The values below are elastic constant C44, band gap and elastic constant C33 of 12 crystals that contain lithium, computed with LDA as implemented in the unnamed code. With LDA, calculated band gaps usually come out smaller than measured values.

```
crystal,C44 (GPa),band gap (eV),C33 (GPa)
Li3PSe4 (I-42m),16,1.8,33.5
Li8SnO6 (P6_3cm),56,2.5,140.1
LiNiCu2 (P4/mmm),102,0.0,169.2
LiAg (P4/mmm),38,0.0,70.3
LiCoO2 (R-3m),67,1.0,239.4
Li8TiO6 (P6_3cm),65,4.2,146.1
LiBiSO (P4/nmm),40,1.5,95.5
Na2Li2TaNb3O12 (R3),64,3.2,233.8
Li8GeO6 (P6_3cm),64,3.9,158.3
Li2BrCl (R-3m),24,5.1,69.0
LiNO3 (R-3c),28,3.1,90.1
Na2Li2Ta3NbO12 (R3),77,3.3,249.2
```

The elastic constant C44 ranges from 16 GPa for Li3PSe4 to 102 GPa for LiNiCu2. In this table, elastic constant C33 and elastic constant C44 tend to rise together. Against this tendency, LiCoO2 combines a higher elastic constant C33 than LiNiCu2 (239.4 GPa against 169.2 GPa) with an elastic constant C44 that is lower (67 GPa against 102 GPa).